### Density of states at the Fermi level, formation energy and mean nearest-neighbour distance computed for crystals of two elements

The table lists density of states at the Fermi level, formation energy and mean nearest-neighbour distance for 16 crystals of two elements, calculated with rev-vdW-DF2 in VASP.

| crystal | structure | DOS at the Fermi level (states/eV per atom) | formation energy (eV/atom) | mean nearest-neighbour distance (Å) |
|---|---|---|---|---|
| FeTe2 | P-3m1 | 1.2 | -0.0864 | 2.571 |
| SnCl3 | P-31m | 1.1 | -0.9845 | 2.653 |
| CoTe2 | Pnnm | 1.0 | -0.2011 | 2.569 |
| ReTe2 | P6_3/mmc | 0.9 | 0.2134 | 2.702 |
| FeTe2 | P6_3/mmc | 0.8 | -0.0408 | 2.606 |
| HfCl3 | R-3 | 0.8 | -1.8114 | 2.509 |
| HfCl3 | P-31m | 0.7 | -1.8111 | 2.509 |
| HfCl3 | C2/m | 0.7 | -1.8209 | 2.480 |
| CoTe2 | P6_3/mmc | 0.7 | -0.0740 | 2.570 |
| ReTe2 | CdI2 type | 0.6 | 0.3190 | 2.712 |
| PtTe2 | CdI2 type | 0.5 | -0.3759 | 2.721 |
| InCd | Cmmm | 0.4 | 0.0303 | 3.194 |
| VTe2 | P6_3/mmc | 0.4 | -0.2969 | 2.703 |
| PtSe2 | CdI2 type | 0.3 | -0.3780 | 2.539 |
| GeSe | NiAs type | 0.1 | -0.1748 | 2.847 |
| FeTe2 | Pnnm | 0.1 | -0.2215 | 2.545 |

FeTe2 (P-3m1) and FeTe2 (Pnnm) have nearly the same mean nearest-neighbour distance (2.571 Å and 2.545 Å) but clearly different densities of states at the Fermi level (1.2 states/eV per atom and 0.1 states/eV per atom). The values of mean nearest-neighbour distance and density of states at the Fermi level in the table are not related in a clear way.